Crystals that contain sulfur: band gap, volume per atom and effective electron mass

For 14 crystals that contain sulfur we ran r2SCAN calculations in VASP 6.6.1. The table shows the resulting band gap, volume per atom and effective electron mass. The mean atomic mass column is not computed by the method. It is fixed by the formula of each crystal.

```
crystal,structure,band gap (eV),volume per atom (Å³),electron mass (mₑ),mean atomic mass (u)
Zn2Hg3Se2S3,Cm,0.4,24.521,0.1,99
Cd5TeSe3S,Pm,0.7,29.369,0.1,96
Zn12Te10SeS,P1,1.7,27.178,0.1,90
Zn5TeSe3S,Imm2,1.6,23.160,0.1,72
NaAlHg2S4,I-42m,1.3,24.262,0.2,72
Zn4TeS3,Cm,1.4,21.669,0.2,61
AlGaIn2S5O,Cm,1.0,19.283,0.2,50
Ba3PbS4,Pm-3m,2.1,31.923,0.2,93
MgAlInTe2S2,C2,1.9,29.172,0.3,69
BeAg2SiS4,P1,2.2,19.206,0.4,48
HfSn3Se4S4,R3m,0.5,25.334,0.4,82
NaCuH2S2,Pccm,2.1,16.296,0.4,25
Cs2S3,Cmc2_1,1.7,35.137,0.7,72
Zr2Si2SO7,Cm,3.3,12.359,1.9,32
```

The largest volume per atom in the table belongs to Cs2S3 (35.137 Å³). The smallest volume per atom belongs to Zr2Si2SO7 (12.359 Å³). Crystals with a larger volume per atom tend to have a higher mean atomic mass as well, though not in every case. Not every pair follows this. For Cs2S3 the volume per atom is 35.137 Å³ and the mean atomic mass is 72 u. For Zn2Hg3Se2S3 they are 24.521 Å³ and 99 u. So the larger volume per atom here comes with the lower mean atomic mass.